Table of effective electron mass and band gap: crystals of two elements

For 6 crystals of two elements, PySCF calculations at the LDA level give the effective electron mass and band gap shown below. Structures were relaxed beforehand with r2SCAN+D3(BJ). The column of mean atomic mass follows directly from each formula.

\begin{tabular}{lrrr}
\hline
crystal & electron mass (mₑ) & mean atomic mass (u) & band gap (eV) \\
\hline
BiI3 (R-3) & 0.54 & 147.4 & 2.3 \\
HgCl2 (Cmc2\_1) & 0.50 & 90.5 & 2.5 \\
SnBr4 (P2\_1/c) & 0.52 & 87.7 & 2.3 \\
Sb2S3 (C2/m) & 0.26 & 67.9 & 0.9 \\
HgI2 (Cmc2\_1) & 0.72 & 151.5 & 1.9 \\
HgBr2 (Cmc2\_1) & 0.36 & 120.1 & 2.0 \\
\hline
\end{tabular}

By and large, the crystals with the higher mean atomic mass are also those with the larger effective electron mass. HgBr2 and SnBr4 break the pattern. The mean atomic mass of HgBr2 is higher (120.1 u against 87.7 u), but its effective electron mass is smaller (0.36 mₑ against 0.52 mₑ). The largest effective electron mass belongs to HgI2 (0.72 mₑ), the smallest to Sb2S3 (0.26 mₑ). In the series HgCl2 0.50 mₑ, HgBr2 0.36 mₑ, HgI2 0.72 mₑ, one element moves down its group, but the effective electron mass neither rises nor falls all the way.

As a rule, band gaps calculated with LDA fall below measured values.